Calculations with SevenNet-l3i5+D3(BJ) in SevenNet 0.13.0 provided the maximum zone-centre phonon frequency without LO shift and bulk modulus of the 11 crystals of four elements listed here.

```json
[
  {"crystal": "Cd4SiGeO8", "structure": "P2/m", "max. phonon at Γ, no LO shift (cm⁻¹)": 719.7, "bulk modulus (GPa)": 173},
  {"crystal": "La2ScAlO6", "structure": "R-3", "max. phonon at Γ, no LO shift (cm⁻¹)": 717.5, "bulk modulus (GPa)": 172},
  {"crystal": "Si4GeSnN8", "structure": "Pm", "max. phonon at Γ, no LO shift (cm⁻¹)": 1020.1, "bulk modulus (GPa)": 168},
  {"crystal": "ScGa2InO6", "structure": "R3", "max. phonon at Γ, no LO shift (cm⁻¹)": 625.2, "bulk modulus (GPa)": 167},
  {"crystal": "GaIn4BN6", "structure": "P3", "max. phonon at Γ, no LO shift (cm⁻¹)": 832.3, "bulk modulus (GPa)": 148},
  {"crystal": "Cr2CuAgO4", "structure": "C2/m", "max. phonon at Γ, no LO shift (cm⁻¹)": 617.2, "bulk modulus (GPa)": 139},
  {"crystal": "MgSc2PbO6", "structure": "Imm2", "max. phonon at Γ, no LO shift (cm⁻¹)": 658.7, "bulk modulus (GPa)": 138},
  {"crystal": "Zn3Bi2S2Cl8", "structure": "C2/m", "max. phonon at Γ, no LO shift (cm⁻¹)": 370.9, "bulk modulus (GPa)": 36},
  {"crystal": "LiBiSCl2", "structure": "Cmcm", "max. phonon at Γ, no LO shift (cm⁻¹)": 442.1, "bulk modulus (GPa)": 33},
  {"crystal": "Ga8Te3Se3S2", "structure": "Pm", "max. phonon at Γ, no LO shift (cm⁻¹)": 282.1, "bulk modulus (GPa)": 25},
  {"crystal": "YTaBr7F", "structure": "P1", "max. phonon at Γ, no LO shift (cm⁻¹)": 439.1, "bulk modulus (GPa)": 12}
]
```

The highest maximum zone-centre phonon frequency without LO shift belongs to Si4GeSnN8 (1020.1 cm⁻¹). The lowest belongs to Ga8Te3Se3S2 (282.1 cm⁻¹). As a tendency, the maximum zone-centre phonon frequency without LO shift is higher for the crystals with a higher bulk modulus. Cd4SiGeO8 and Si4GeSnN8 run against this tendency. The bulk modulus is 173 GPa for Cd4SiGeO8 and 168 GPa for Si4GeSnN8, but the maximum zone-centre phonon frequency without LO shift of Cd4SiGeO8, 719.7 cm⁻¹, is lower than that of Si4GeSnN8, 1020.1 cm⁻¹.

The calculations leave open whether all of these crystals can be made. Some of them have only been proposed on paper.